The table below lists 9 crystals that contain sodium with their mean nearest-neighbour distance and effective hole mass, all of them calculated with PBE in SIESTA.

| crystal | mean nearest-neighbour distance (Å) | hole mass (mₑ) |
|---|---|---|
| KNa3I4 (Pm-3m) | 3.3400 | 0.87 |
| NaCl (rock salt) | 2.8569 | 1.37 |
| K2NaAsCl6 (Fm-3m) | 2.7633 | 2.39 |
| Na2MnCl4 (Pbam) | 2.6289 | 2.72 |
| NaS (P6_3/mmc) | 2.5600 | 0.99 |
| Na2TaNbSe6 (R3) | 2.5366 | 0.73 |
| NaH (rock salt) | 2.4202 | 1.45 |
| Na2TaNbS6 (R3) | 2.4092 | 0.92 |
| Na3LiH4 (Pm-3m) | 2.3443 | 1.01 |

In this table the effective hole mass and the mean nearest-neighbour distance don't show any clear relation to each other.